Computed electron affinity, ionisation energy and band gap for a set of films that contain germanium

The table below collects the electron affinity, ionisation energy and band gap of 10 films that contain germanium, all of which were calculated with HSE06 in the unnamed code. The crystal structures used in these calculations had previously been relaxed with r2SCAN.

<table>
<tr><th>crystal</th><th>crystal structure</th><th>film</th><th>electron affinity (eV)</th><th>ionisation energy (eV)</th><th>band gap (eV)</th></tr>
<tr><td>BaAlGeF(101)</td><td>P4/nmm</td><td>7.7 Å</td><td>2.0</td><td>2.322</td><td>0.354</td></tr>
<tr><td>Si2GeSn(11-20)</td><td>R3m</td><td>6.2 Å, H-capped</td><td>3.0</td><td>5.094</td><td>2.112</td></tr>
<tr><td>Mg2Ge(110)</td><td>antifluorite</td><td>13.5 Å</td><td>3.3</td><td>4.064</td><td>0.778</td></tr>
<tr><td>TiNiGe(110)</td><td>half-Heusler</td><td>7.9 Å</td><td>3.9</td><td>4.277</td><td>0.410</td></tr>
<tr><td>HgGeS(11-20)</td><td>P3m1</td><td>10.7 Å</td><td>4.0</td><td>5.423</td><td>1.411</td></tr>
<tr><td>Si6GeC(11-20)</td><td>R3m</td><td>3.7 Å</td><td>4.3</td><td>5.387</td><td>1.073</td></tr>
<tr><td>HfGeSe(100)</td><td>P4/nmm</td><td>7.4 Å</td><td>4.4</td><td>4.595</td><td>0.173</td></tr>
<tr><td>Cu2GeTeS2(100)</td><td>Imm2</td><td>7.8 Å</td><td>4.4</td><td>5.600</td><td>1.163</td></tr>
<tr><td>CuGeAsSe(11-20)</td><td>R3m</td><td>7.9 Å</td><td>4.6</td><td>5.518</td><td>0.908</td></tr>
<tr><td>Cu2GeS3(100)</td><td>Imm2</td><td>7.5 Å</td><td>4.8</td><td>5.863</td><td>1.016</td></tr>
</table>

Of all the crystals listed, Cu2GeS3(100) shows the highest ionisation energy (5.863 eV), while the lowest ionisation energy belongs to BaAlGeF(101) (2.322 eV). The ionisation energy and the electron affinity broadly move together in this set, so that crystals with a higher ionisation energy mostly show a larger electron affinity as well. The comparison between HgGeS(11-20) and HfGeSe(100) does not fit this picture. The ionisation energy of HgGeS(11-20) is 5.423 eV, higher than the 4.595 eV of HfGeSe(100), but the electron affinity of HgGeS(11-20) is smaller, at 4.0 eV compared with 4.4 eV. The mean ionisation energy is 5.660 eV among the 3 crystals that contain copper and 4.452 eV among those that do not.